Calculated values of band gap and mean nearest-neighbour distance are tabulated for 12 sheets that contain cadmium. The method is PBE and the program GPAW 26.7.0.

| crystal | band gap (eV) | mean nearest-neighbour distance (Å) |
|---|---|---|
| MgCdI4 | 2.33 | 2.9698 |
| ZnCdI4 | 2.23 | 2.9125 |
| Cd4Te3Se | 0.00 | 2.8903 |
| Sr3CaCd4Br16 | 3.21 | 2.8640 |
| MgCdHg2Br8 | 2.21 | 2.7695 |
| CdSnBr6 | 2.00 | 2.6791 |
| Cd2AsBr | 0.00 | 2.6631 |
| Cd2AsCl | 0.00 | 2.6360 |
| ZnCd2Cl6 | 3.98 | 2.5617 |
| MgZnCd2Cl8 | 4.09 | 2.5369 |
| CdPt3Se4 | 0.40 | 2.4865 |
| TiCdBrCl5 | 1.82 | 2.4181 |

At 2.9698 Å, the mean nearest-neighbour distance of MgCdI4 is the largest in the table. That of TiCdBrCl5, 2.4181 Å, is the smallest. No consistent trend connects the band gap with the mean nearest-neighbour distance in the table.